### Lattice parameter a and minimum optical phonon frequency computed for crystals with the cubic perovskite structure that contain oxygen

Calculated lattice parameter a and minimum optical phonon frequency of 6 crystals with the cubic perovskite structure that contain oxygen (AM05, SIESTA).

```
crystal,a (Å),min. optical phonon at Γ (cm⁻¹)
BaTiO3,3.980,-200
MgHfO3,4.048,-242
CaHfO3,4.075,-157
HfPbO3,4.124,-89
BaSnO3,4.158,115
BaZrO3,4.190,100
```

Minimum optical phonon frequency and lattice parameter a tend to rise together. Compared with MgHfO3, BaTiO3 has the higher minimum optical phonon frequency (-200 cm⁻¹ against -242 cm⁻¹), yet its lattice parameter a of 3.980 Å is smaller than the 4.048 Å of MgHfO3. The highest minimum optical phonon frequency belongs to BaSnO3, at 115 cm⁻¹. The lowest minimum optical phonon frequency belongs to MgHfO3, at -242 cm⁻¹. Averaged over the 3 crystals that contain barium, the minimum optical phonon frequency is 5 cm⁻¹. Over the others it is -163 cm⁻¹.

A negative phonon frequency in the table marks an imaginary mode, which means that the structure is not stable as given.